Distance to the site's neighbours, change in volume per atom and gap between filled and empty levels in tellurium-doped crystals that contain oxygen

I ran PBEsol calculations in the unnamed code on 16 tellurium-doped crystals that contain oxygen to get their distance to the site's neighbours, change in volume per atom and gap between filled and empty levels. The table gives the results.

| crystal | crystal structure | defect | mean distance to neighbours (Å) | change in volume (%) | gap between filled and empty levels (eV) |
|---|---|---|---|---|---|
| ZnO | zinc blende | Te-doped, cell of 32 atoms | 2.482 | 5.572 | 0.250 |
| GeO2 | P3_121 | Te-doped, cell of 27 atoms | 1.973 | 5.346 | 2.956 |
| NiO | R-3m | Te-doped, cell of 28 atoms | 2.404 | 4.872 | 0.000 |
| Cu2O | Pn-3m | Te-doped, cell of 24 atoms | 2.195 | 4.840 | 0.000 |
| MgO | rock salt | Te-doped, cell of 54 atoms | 2.354 | 4.298 | 1.221 |
| Cs6Cl4O | R-3c | Te-doped, cell of 44 atoms | 3.711 | 1.934 | 0.000 |
| ThSeO | P4/nmm | Te-doped, cell of 24 atoms | 3.288 | 1.857 | 0.490 |
| Cd2H2BrClO2 | P3m1 | Te-doped, cell of 32 atoms | 2.864 | 1.813 | 0.000 |
| In2O3 | R-3c | Te-doped, cell of 40 atoms | 2.192 | 1.661 | 0.000 |
| SiO2 | I-42d | Te-doped, cell of 24 atoms | 1.968 | 1.185 | 3.999 |
| Sr2CrClO4 | Pbcm | Te-doped, cell of 32 atoms | 3.522 | 1.026 | 0.000 |
| Ta2O5 | C2/c | Te-doped, cell of 28 atoms | 2.054 | 0.947 | 0.000 |
| HfO2 | P4_2/nmc | Te-doped, cell of 48 atoms | 2.159 | 0.762 | 3.504 |
| BiFeO3 | R3c | Te-doped, cell of 30 atoms | 2.221 | 0.600 | 0.000 |
| Th2SbIO2 | P4mm | Te-doped, cell of 24 atoms | 3.410 | -0.985 | 0.000 |
| WO3 | P4/ncc | Te-doped, cell of 32 atoms | 1.905 | -1.299 | 0.928 |

As far as I can tell, the change in volume per atom and the distance to the site's neighbours vary independently in this table. Of all entries, Te-doped ZnO comes out with the largest change in volume per atom (5.572 %), while Te-doped WO3 has the smallest (-1.299 %).